Table of density, minimum direct gap and lattice parameter c for crystals of space group R-3c

We look at 7 crystals of space group R-3c in this table. The density, minimum direct gap and lattice parameter c were calculated with WC, using Quantum ESPRESSO 7.5.

| crystal | density (g/cm³) | minimum direct gap (eV) | c (Å) |
|---|---|---|---|
| Al2S3 | 2.91 | 2.65 | 16.3218 |
| ScBO3 | 3.46 | 4.27 | 15.2164 |
| ScAlO3 | 4.21 | 3.99 | 12.4550 |
| Al2O3 | 3.93 | 5.89 | 13.0418 |
| Al2Se3 | 4.73 | 1.29 | 17.2858 |
| LaAlO3 | 6.53 | 3.98 | 13.0766 |
| InBO3 | 5.51 | 3.28 | 15.4365 |

- Of all crystals here, Al2Se3 has the largest lattice parameter c: 17.2858 Å. ScAlO3 has the smallest lattice parameter c: 12.4550 Å.
- In most cases a larger minimum direct gap goes with a smaller lattice parameter c.
- Take ScBO3 and ScAlO3. The minimum direct gap of ScBO3 is larger, 4.27 eV against 3.99 eV. But its lattice parameter c is larger, 15.2164 Å against 12.4550 Å.